# Calculated Debye temperature, elastic constant C11, shear modulus and longitudinal speed of sound across crystals that contain copper

VASP was used to compute the Debye temperature, elastic constant C11, shear modulus and longitudinal speed of sound of 7 crystals that contain copper with PBEsol. The table collects the results.

| crystal | structure | elastic Debye temperature (K) | C11 (GPa) | shear modulus (GPa) | longitudinal speed of sound (km/s) |
|---|---|---|---|---|---|
| CuBO2 | I-42d | 624.21 | 328.18 | 76.9 | 7.711 |
| InCuO2 | R-3m | 336.18 | 178.58 | 36.6 | 5.370 |
| SrCuN | P6_3/mmc | 384.16 | 172.12 | 49.9 | 5.137 |
| Al3Cu | P-3m1 | 410.30 | 139.74 | 36.9 | 5.987 |
| CaCuP | P-62m | 424.22 | 129.46 | 47.7 | 5.787 |
| Cs2CuBiF6 | P4/mmm | 200.74 | 108.65 | 14.6 | 2.995 |
| TlCuS2 | P-4m2 | 223.87 | 105.21 | 22.1 | 3.905 |

The longitudinal speed of sound ranges from 2.995 km/s for Cs2CuBiF6 up to 7.711 km/s for CuBO2. As a rule, the longitudinal speed of sound goes up with the Debye temperature. It is a tendency, not a law. Not every crystal fits. SrCuN has a higher Debye temperature than InCuO2, 384.16 K against 336.18 K. Yet its longitudinal speed of sound is lower, 5.137 km/s against 5.370 km/s.